**Change in volume per atom and distance to the site's neighbours of point defects in crystals that contain silicon**

Using tblite with GFN1-xTB, we computed the change in volume per atom and distance to the site's neighbours of 13 point defects in crystals that contain silicon. The table gives the values.

```
crystal    crystal structure                                               defect  change in volume (%)  mean distance to neighbours (Å)
SiGe2Sn                  R3m                                                25% C                −14.23                             2.22
Si3Ge2                   R3m                                              16.7% B                 −8.09                             2.23
Si2GeSn                 Pmm2       25% B, +1.5% biaxial strain in the (001) plane                 −6.90                             2.17
Si3Sn                   P2/m                                              16.7% P                 −2.32                             2.48
Si7Ge3Sn2               P3m1                                              4.76% P                 −0.63                             2.47
Si                      R-3m       6.25% P, −2% biaxial strain in the (111) plane                 −0.41                             2.38
Si3Ge3Sn2                 Cm                           Sb-doped, cell of 32 atoms                 −0.39                             2.65
SiGe4Sn3                P3m1                           Ga-doped, cell of 32 atoms                  0.37                             2.55
Si4Sn3                   R3m                                             12.5% Al                  0.72                             2.56
Si3Ge2C                 P3m1  8.33% Ga, +2.25% biaxial strain in the (0001) plane                  0.88                             2.51
Si2Ge3Sn                P3m1                                             16.7% Sb                  2.60                             2.71
SiSn                    Pmma                                               25% Sb                  2.65                             2.73
Si5SnC6                   Cm                            P-doped, cell of 24 atoms                  4.77                             2.29
```

- There was a general trend in the table for the distance to the site's neighbours to be larger when the change in volume per atom was larger.
- Comparing P-doped Si5SnC6 with Sb-doped Si3Ge3Sn2 gave an exception. P-doped Si5SnC6 had a larger change in volume per atom, 4.77 % against −0.39 %, and still a distance to the site's neighbours that was smaller, 2.29 Å against 2.65 Å.
- The distance to the site's neighbours ranged from 2.17 Å for Si2GeSn with 25% B to 2.73 Å for SiSn with 25% Sb.